### Calculated electron affinity and ionisation energy for films that contain nitrogen

9 films that contain nitrogen with their electron affinity and ionisation energy, calculated with HSE06@PBE in GPAW 26.7.0. Structures were relaxed beforehand with PBE.

| crystal | crystal structure | film | electron affinity (eV) | ionisation energy (eV) |
|---|---|---|---|---|
| NaNO2(010) | Imm2 | 8.2 Å | 3.75 | 7.5 |
| Si2CN4(100) | Aea2 | 8.3 Å | 2.36 | 7.4 |
| Si2GeN4(010) | P2_1/m | 6.0 Å | 4.23 | 7.0 |
| Ge3N4(0001) | P6_3/m | 4.7 Å | 5.69 | 6.9 |
| Ga2InN3(100) | Cmc2_1 | 10.0 Å | 4.68 | 6.8 |
| GaInN2(11-20) | R3m | 8.5 Å | 4.63 | 6.1 |
| Al5P4N(100) | Imm2 | 5.6 Å | 4.68 | 5.9 |
| GeSnN2(010) | Ima2 | 11.7 Å | 3.55 | 4.8 |
| YN(001) | rock salt | 14.7 Å | 2.64 | 4.0 |

NaNO2(010) tops the table in ionisation energy with 7.5 eV, and YN(001) comes last with 4.0 eV. Here, knowing electron affinity says little about ionisation energy.